This brief covers 11 crystals of three elements. For each, it gives band gap, effective electron mass and effective hole mass. The values come from HLE17 calculations run in VASP. The structures were relaxed beforehand with r2SCAN.

| crystal | structure | band gap (eV) | electron mass (mₑ) | hole mass (mₑ) |
|---|---|---|---|---|
| TaGaPt | half-Heusler | 0.42 | 0.1 | 0.1 |
| Ti2CN4 | P-3m1 | 0.97 | 1.2 | 2.0 |
| ZrSi4C5 | P3m1 | 1.21 | 0.6 | 0.6 |
| Ga6AsN5 | P31m | 1.40 | 0.1 | 0.4 |
| Zr2CN4 | P-3m1 | 2.27 | 0.8 | 3.2 |
| Al4AsP3 | Amm2 | 2.48 | 0.4 | 0.4 |
| Sr2CaTe3 | P-3m1 | 2.48 | 0.5 | 0.5 |
| AgBO2 | I-42d | 2.57 | 0.5 | 2.4 |
| Sr6GeO8 | Fm-3m | 2.95 | 0.5 | 1.5 |
| Sr2CaSe3 | P-3m1 | 3.04 | 0.5 | 0.6 |
| Ca2MgS3 | P-3m1 | 3.34 | 0.6 | 0.7 |

No crystal here exceeds Zr2CN4 in effective hole mass, at 3.2 mₑ. None falls below TaGaPt, at 0.1 mₑ. The trend is positive. A larger effective electron mass usually comes with a larger effective hole mass. Compare ZrSi4C5 with AgBO2. The effective electron mass of ZrSi4C5 is larger, at 0.6 mₑ against 0.5 mₑ. The effective hole mass of ZrSi4C5 is smaller, at 0.6 mₑ against 2.4 mₑ. This breaks the trend. Of the crystals listed, 3 contain carbon. On average, their effective hole mass is 1.9 mₑ. For the others it is 0.8 mₑ.